## Crystals of space group P-6m2 that contain sulfur: maximum zone-centre phonon frequency without LO shift, minimum optical phonon frequency, band gap and lattice parameter a

This table brings together 7 crystals of space group P-6m2 that contain sulfur and their maximum zone-centre phonon frequency without LO shift, minimum optical phonon frequency, band gap and lattice parameter a. The numbers come from LDA calculations run in CP2K 2026.2.

| crystal | max. phonon at Γ, no LO shift (cm⁻¹) | min. optical phonon at Γ (cm⁻¹) | band gap (eV) | a (Å) |
|---|---|---|---|---|
| CrMoS4 | 514 | 39.7 | 0.17 | 3.062 |
| TiMoS4 | 449 | 32.7 | 0.00 | 3.191 |
| ZrMoS4 | 428 | 26.0 | 0.00 | 3.304 |
| MoSnS4 | 433 | 38.3 | 0.00 | 3.341 |
| GaInS2 | 343 | 20.7 | 0.94 | 3.675 |
| InS | 299 | 23.8 | 0.60 | 3.823 |
| Y2GaInS6 | 369 | -158.3 | 0.19 | 4.190 |

If we split the table, the 3 crystals that contain indium come to a mean band gap of 0.58 eV, against 0.04 eV for all others. A higher maximum zone-centre phonon frequency without LO shift mostly goes with a smaller band gap in this table, although the trend is not strict. Not every crystal fits, though. CrMoS4 has a higher maximum zone-centre phonon frequency without LO shift than ZrMoS4 (514 cm⁻¹ against 428 cm⁻¹), yet a larger band gap (0.17 eV against 0.00 eV). If you see a negative frequency in this phonon table, read it as an imaginary frequency. It means the structure cannot stay stable in this form.